## Calculated densities of states near the Fermi level of crystals that contain titanium

Here we summarize LDA calculations in GPAW of the densities of states near the Fermi level for 19 crystals that contain titanium. Before these calculations, all structures had been relaxed with PBE+D3(BJ). The mean atomic mass is included for reference and follows from the formula, not from any calculation.

| crystal | mean atomic mass (u) | DOS within 0.2 eV of the Fermi level (states/eV per atom) |
|---|---|---|
| TiReTeS3 (P3m1) | 76 | 0.827 |
| TiNbTeS3 (P3m1) | 61 | 0.727 |
| TiBr3 (R-3) | 72 | 0.724 |
| ZrTiBr2 (P3m1) | 75 | 0.605 |
| TiVS4 (P-3m1) | 38 | 0.592 |
| TiTaSe4 (P-6m2) | 91 | 0.570 |
| TiNbS4 (P-6m2) | 45 | 0.560 |
| TiMoTe2S2 (P3m1) | 77 | 0.456 |
| TiTeS (P3m1) | 69 | 0.448 |
| ZrHfTiTe6 (R3) | 120 | 0.404 |
| ZrTiTe4 (P2/m) | 108 | 0.378 |
| TiSnSe4 (P2/m) | 80 | 0.310 |
| ZrTiTeSe3 (Pm) | 84 | 0.301 |
| TiSeS (P-3m1) | 53 | 0.281 |
| KYTiTaO6 (P4mm) | 45 | 0.274 |
| TiSnSe2S2 (P2/m) | 65 | 0.267 |
| ZrTiSnSe6 (Cm) | 81 | 0.265 |
| TiPtSe2S2 (P-3m1) | 78 | 0.246 |
| HfTiSe4 (C2/m) | 90 | 0.228 |

We see no clear trend linking the density of states near the Fermi level to the mean atomic mass in this set. Keep in mind that such calculations say nothing about whether every one of these crystals can be made, and some are known only from theory.